For 7 point defects in crystals that contain oxygen, the defect formation energy and gap between filled and empty levels were calculated with PBEsol+D3(BJ) in SIESTA 5.4.2 and collected in the table below.

| crystal | crystal structure | defect | defect formation energy (eV) | gap between filled and empty levels (eV) |
|---|---|---|---|---|
| Li2O | antifluorite | O vacancy, cell of 47 atoms | 1.13 | 2.229 |
| MgZnO2 | Pmn2_1 | Mg vacancy, +0.8% biaxial strain in the (001) plane, cell of 31 atoms | 8.82 | 0.000 |
| La2Sn2O7 | Fd-3m | O vacancy (next to 4 La), cell of 43 atoms | 7.36 | 0.000 |
| Zn5CdO6 | R3 | O vacancy (site 3 of 4), cell of 23 atoms | 4.29 | 1.297 |
| MgO | Pm-3n | Mg interstitial, cell of 25 atoms | 1.43 | 1.515 |
| Si3SnO8 | Cmmm | O vacancy (next to 3 Si), cell of 23 atoms | 6.68 | 2.170 |
| LiO | P6_3/mmc | Li interstitial, cell of 33 atoms | 2.88 | 1.034 |

A larger gap between filled and empty levels mostly went together with a lower defect formation energy. Not every crystal followed this tendency. The O vacancy in Si3SnO8, with a gap between filled and empty levels of 2.170 eV, had a larger gap between filled and empty levels than the Li interstitial in LiO (1.034 eV), yet its defect formation energy of 6.68 eV was higher than the 2.88 eV of the Li interstitial in LiO.

All defects were neutral. Their energies referred to atoms exchanged with the pure elements.